## Table of density and mean nearest-neighbour distance for crystals of space group R3m

This table holds calculated values of the density and mean nearest-neighbour distance for 11 crystals of space group R3m. The calculations were done in MACE at the MACE-MPA-0 level. The mean atomic mass is not a calculated result. It follows directly from the chemical formula.

| crystal | density (g/cm³) | mean atomic mass (u) | mean nearest-neighbour distance (Å) |
|---|---|---|---|
| NiPd2Pt | 13.382 | 116.65 | 2.64 |
| MnFeNiPt | 11.710 | 91.14 | 2.55 |
| HfNbCN | 10.712 | 74.35 | 2.25 |
| TiNb2Co7Mo3 | 9.105 | 71.85 | 2.49 |
| CaSn2PbO6 | 6.859 | 58.07 | 2.12 |
| InCuTe2 | 5.775 | 108.39 | 2.67 |
| Cd5Te4S | 5.296 | 110.45 | 2.79 |
| Al2GaIn4As7 | 4.878 | 79.10 | 2.56 |
| Cd5Se2S3 | 4.869 | 81.62 | 2.60 |
| MgCo4O8 | 4.728 | 29.85 | 1.89 |
| Ga3AlAs4 | 4.720 | 66.98 | 2.48 |

Crystals with a larger mean nearest-neighbour distance mostly have a higher mean atomic mass as well, although this is a tendency rather than a strict rule. Compare TiNb2Co7Mo3 with HfNbCN. Although the mean nearest-neighbour distance of TiNb2Co7Mo3 (2.49 Å) is larger than that of HfNbCN (2.25 Å), the mean atomic mass of TiNb2Co7Mo3 (71.85 u) is lower than that of HfNbCN (74.35 u).

We should keep in mind that these results do not show whether each crystal can be made. Some are known only from calculations.